Values of maximum zone-centre phonon frequency without LO shift, density, volume per atom and minimum optical phonon frequency for crystals that contain mercury

This table covers 11 crystals that contain mercury. For each it gives maximum zone-centre phonon frequency without LO shift, density, volume per atom and minimum optical phonon frequency, as calculated with PBEsol using VASP 6.6.1.

```
crystal	structure	max. phonon at Γ, no LO shift (cm⁻¹)	density (g/cm³)	volume per atom (Å³)	min. optical phonon at Γ (cm⁻¹)
Cs2HgSe	Heusler	80	5.989	37.8	38
HgPb	WC type	90	12.635	26.8	24
NaHg2Bi	Heusler	133	10.375	25.3	55
NaNdMgHg	F-43m	191	6.238	26.1	69
NaAgHgTe2	P-4m2	199	6.594	29.5	32
Ag2HgSnSe4	I-42m	220	6.447	27.4	21
HgF2	fluorite	239	9.278	14.2	193
Mg3HgSe2S2	Cmm2	334	4.126	24.9	41
CaZnHgS3	P3m1	335	4.505	24.7	19
MgHg2S3	I-4m2	345	5.906	24.4	26
Al2HgS4	I-4	450	4.104	22.1	66
```

The density is highest for HgPb (12.635 g/cm³) and lowest for Al2HgS4 (4.104 g/cm³). A higher maximum zone-centre phonon frequency without LO shift goes with a lower density in most cases here.

This does not hold for HgF2 and Cs2HgSe. HgF2 has the higher maximum zone-centre phonon frequency without LO shift of the two, 239 cm⁻¹ against 80 cm⁻¹. Its density of 9.278 g/cm³ is higher than the 5.989 g/cm³ of Cs2HgSe. The mean density is 4.660 g/cm³ for the 4 crystals that contain sulfur and 8.222 g/cm³ for the rest.